**A table of computed mean nearest-neighbour distance and density for crystals that contain phosphorus**

Using SevenNet-0 in SevenNet 0.13.0, we computed the mean nearest-neighbour distance and density of 10 crystals that contain phosphorus. The table summarizes these results. We list the mean atomic mass for reference. It derives from the formula, not from the calculations.

| crystal | mean nearest-neighbour distance (Å) | density (g/cm³) | mean atomic mass (u) |
|---|---|---|---|
| NaLiP2F12 (R-3m) | 1.703 | 2.405 | 19.99 |
| MoP2 (C2/m) | 2.402 | 5.951 | 52.63 |
| Mg2Ge2AsP3 (C2) | 2.422 | 3.224 | 45.21 |
| BaFe2AsP (I4mm) | 2.455 | 6.178 | 70.98 |
| WP (I4_1md) | 2.463 | 12.179 | 107.41 |
| Zn2Sn2SbP3 (C2) | 2.469 | 4.800 | 72.86 |
| MgSnP2 (R3m) | 2.504 | 3.306 | 51.24 |
| KYZn6P5 (I4mm) | 2.558 | 4.316 | 51.93 |
| In4As3P (P-43m) | 2.623 | 5.179 | 89.38 |
| Ca3In2P4 (Pnnm) | 2.695 | 3.614 | 52.64 |

Crystals with a higher mean atomic mass tend to have a higher density. The trend is not strict. Zn2Sn2SbP3 and MoP2 form an exception. Zn2Sn2SbP3 leads in mean atomic mass, with 72.86 u against 52.63 u. Its density is lower nonetheless, with 4.800 g/cm³ against 5.951 g/cm³. The lower density of Zn2Sn2SbP3 compared with MoP2 arises from the room its atoms take up. Its volume per atom is 25.205 Å³, compared with 14.686 Å³ for MoP2. This outweighs the heavier atoms of Zn2Sn2SbP3, since density is the ratio of mass to volume.

Calculations of this kind do not establish that each crystal can be made. Some of these crystals exist only on paper.